## Table of distance to the site's neighbours and change in volume per atom for point defects in crystals that contain aluminium

Listed here are 8 point defects in crystals that contain aluminium together with their distance to the site's neighbours and change in volume per atom. All values were obtained from SevenNet-0 calculations carried out in SevenNet 0.13.0.

| crystal | crystal structure | defect | mean distance to neighbours (Å) | change in volume (%) |
|---|---|---|---|---|
| Al5GaN6 | P3m1 | Se-doped, cell of 48 atoms | 2.31 | 3.318 |
| ScAl5N6 | Cm | Si-doped, cell of 36 atoms | 2.36 | 4.184 |
| AlGa2InP4 | Cm | 12.5% Ge | 2.44 | 0.197 |
| CrAl2Fe | P4/mmm | W-doped, cell of 32 atoms | 2.78 | 1.398 |
| TiAl3 | Cu3Au type | Zn-doped, cell of 32 atoms | 2.81 | -0.227 |
| ZrAl3 | I4/mmm | Ti-doped, cell of 32 atoms | 2.86 | -1.155 |
| Ti2Al3Co | P4mm | 16.7% Zn | 2.89 | 0.442 |
| ZrAlCu | Imma | 25% Hf | 3.06 | -0.556 |

- There is a general tendency for the distance to the site's neighbours to be smaller when the change in volume per atom is larger.
- Compared with Zn-doped TiAl3, Ti2Al3Co with 16.7% Zn has a larger change in volume per atom (0.442 % versus -0.227 %) but a larger distance to the site's neighbours (2.89 Å versus 2.81 Å), contrary to the general pattern.
- Of the crystals listed, ZrAlCu with 25% Hf has the largest distance to the site's neighbours, at 3.06 Å, and Se-doped Al5GaN6 has the smallest, at 2.31 Å.